All values in the table come from LDA calculations in VASP, and they cover the minimum direct gap and mean nearest-neighbour distance of 10 crystals that contain silicon.

| crystal | minimum direct gap (eV) | mean nearest-neighbour distance (Å) |
|---|---|---|
| SiO2 (I-42d) | 5.727 | 1.6126 |
| SiO2 (R32) | 5.548 | 1.6138 |
| SiO2 (Cc) | 5.527 | 1.6076 |
| Sc4ZrHfSi2O14 (Cm) | 4.622 | 1.8143 |
| SiGeSnO6 (P2) | 2.946 | 1.6819 |
| YNbSi2O8 (I-4) | 2.837 | 1.7315 |
| MgSi2O4 (Imma) | 1.954 | 1.7776 |
| ZrSiGe2O6 (P4/mmm) | 1.229 | 1.9826 |
| ZrSiC2 (R3m) | 0.944 | 1.9610 |
| Si3Ge4Sn (P-43m) | 0.218 | 2.4248 |

SiO2 (I-42d) has the largest minimum direct gap in the table, at 5.727 eV, and Si3Ge4Sn the smallest, at 0.218 eV. Broadly speaking, a crystal with a larger mean nearest-neighbour distance has a smaller minimum direct gap, but the pattern is not strict. Compare Sc4ZrHfSi2O14 with YNbSi2O8. The mean nearest-neighbour distance of Sc4ZrHfSi2O14 is larger (1.8143 Å against 1.7315 Å), and still its minimum direct gap of 4.622 eV is larger than that of YNbSi2O8, which is 2.837 eV.